**Crystals of space group I4/mmm that contain copper and their calculated lattice parameter a and density of states near the Fermi level**

The table below lists the lattice parameter a and density of states near the Fermi level of 7 crystals of space group I4/mmm that contain copper, as calculated with LDA in GPAW 26.7.0. The mean atomic mass is not a calculated result. It follows directly from the chemical formula.

| crystal | a (Å) | DOS within 0.2 eV of the Fermi level (states/eV per atom) | mean atomic mass (u) |
|---|---|---|---|
| CuAuSn | 4.047 | 0.3 | 126.41 |
| YCu2Ge2 | 3.967 | 0.2 | 72.25 |
| ScCu2Si2 | 3.743 | 0.2 | 45.64 |
| Zr2Cu | 3.157 | 0.6 | 82.00 |
| Cu | 2.886 | 0.3 | 63.55 |
| Al2Cu | 2.743 | 0.4 | 39.17 |
| CuPd2 | 2.683 | 1.2 | 92.13 |

Across the table, crystals with a larger lattice parameter a mostly have a lower density of states near the Fermi level, although the link is not strict. Not every pair fits the tendency. The lattice parameter a of CuAuSn (4.047 Å) is larger than that of ScCu2Si2 (3.743 Å), but the density of states near the Fermi level of CuAuSn, 0.3 states/eV per atom, is higher than the 0.2 states/eV per atom found for ScCu2Si2.